Calculated defect formation energy, density of states near the Fermi level and maximum shift of a host atom of point defects in crystals that contain ruthenium

For this exercise we took 14 point defects in crystals that contain ruthenium and calculated their defect formation energy, density of states near the Fermi level and maximum shift of a host atom with PBEsol, using VASP 6.6.1. The results are in the table.

```
crystal     crystal structure                                                                        defect  defect formation energy (eV)  DOS within 0.4 eV of the Fermi level (states/eV per atom)  max. shift of a host atom (Å)
Ru3Sb              Cu3Au type                                           Ru-on-Sb antisite, cell of 32 atoms                        -2.072                                                      1.344                           0.09
Ir5Ru3                   Amm2                             Ru-on-Ir antisite (site 3 of 3), cell of 32 atoms                        -0.113                                                      0.982                           0.01
MnRu3                P6_3/mmc                                           Ru-on-Mn antisite, cell of 24 atoms                         0.186                                                      0.885                           0.03
AlRu                     R-3m  Ru-on-Al antisite, −1.5% biaxial strain in the (111) plane, cell of 32 atoms                         1.176                                                      0.794                           0.03
YRu3B2                 P6/mmm                                            Ru-on-Y antisite, cell of 36 atoms                         2.734                                                      0.651                           0.15
LaRu2Si2               I4/mmm                                                  Ru vacancy, cell of 24 atoms                         2.634                                                      0.559                           0.13
IrRuO4                P-42_1m                                                  Ir vacancy, cell of 23 atoms                         2.677                                                      0.556                           0.23
YRu2Si2                I4/mmm                                            Y-on-Ru antisite, cell of 25 atoms                         3.103                                                      0.547                           0.27
RuO2                 P4_2/mnm           Ru vacancy, +1% biaxial strain in the (001) plane, cell of 23 atoms                         2.747                                                      0.541                           0.23
Al6CuRu5                 Cmmm                                    Ru vacancy (site 1 of 3), cell of 23 atoms                         1.736                                                      0.500                           0.09
TiNbRu2O8                Cmm2                                    Ru vacancy (site 2 of 2), cell of 23 atoms                         3.190                                                      0.496                           0.31
RuPbO4                P-42_1m                                                  Ru vacancy, cell of 23 atoms                         5.001                                                      0.398                           0.81
Al4CoNiRu2               R-3m                                           Co-on-Ni antisite, cell of 32 atoms                         0.280                                                      0.298                           0.03
Sr2NbRuO6                I4/m                                           Nb-on-Sr antisite, cell of 30 atoms                         3.830                                                      0.223                           1.04
```

- When we sorted the crystals by maximum shift of a host atom, the defect formation energy mostly rose along with it: where the maximum shift of a host atom was larger, the defect formation energy was usually higher too.
- The trend breaks for the Ru-on-Sb antisite in Ru3Sb and the Ru-on-Al antisite in AlRu. Although the maximum shift of a host atom of the Ru-on-Sb antisite in Ru3Sb is larger (0.09 Å, compared with 0.03 Å for the Ru-on-Al antisite in AlRu), the defect formation energy of the Ru-on-Sb antisite in Ru3Sb is lower (-2.072 eV, compared with 1.176 eV).
- Of all the crystals, the Nb-on-Sr antisite in Sr2NbRuO6 had the largest maximum shift of a host atom (1.04 Å), while the Ru-on-Ir antisite in Ir5Ru3 had the smallest (0.01 Å).

In these calculations the defects carried no charge, and the energies assumed that atoms were exchanged with the pure elements.